**Data set on crystals that contain silicon, with formation energies**

For 10 crystals that contain silicon, formation energies were calculated with PBE in CP2K 2026.2 and are given in the table. The mean atomic mass needed no calculation beyond the formula.

```
crystal           mean atomic mass (u)  formation energy (eV/atom)
Si3C2O10 (C2)                       18                     -1.9158
Mg2ZnSi3N6 (Cm)                     24                     -0.6942
ZrSi2GeO8 (Cmm2)                    29                     -2.3572
Si2GeSn3O12 (P1)                    38                     -1.7003
In2SiGeO7 (Pm)                      40                     -1.7608
Si3Ge2 (Cm)                         46                      0.0219
SiGePb2O8 (Pmmm)                    54                     -1.0882
Si4Ge5Sn (Cm)                       59                      0.0534
CuPdSi2Ge2 (R3m)                    62                      0.0067
MoSiGe (Cm)                         66                     -0.2447
```

In most pairs of crystals, the one with the higher mean atomic mass also had the higher formation energy. The comparison of In2SiGeO7 with Mg2ZnSi3N6 ran the other way. With 40 u against 24 u, In2SiGeO7 had the higher mean atomic mass, yet its formation energy of -1.7608 eV/atom was lower than the -0.6942 eV/atom of Mg2ZnSi3N6. Of the crystals listed, 5 contain oxygen. Their mean formation energy was -1.7645 eV/atom, that of the others -0.1714 eV/atom. In formation energy, the table spanned -2.3572 eV/atom (ZrSi2GeO8) to 0.0534 eV/atom (Si4Ge5Sn).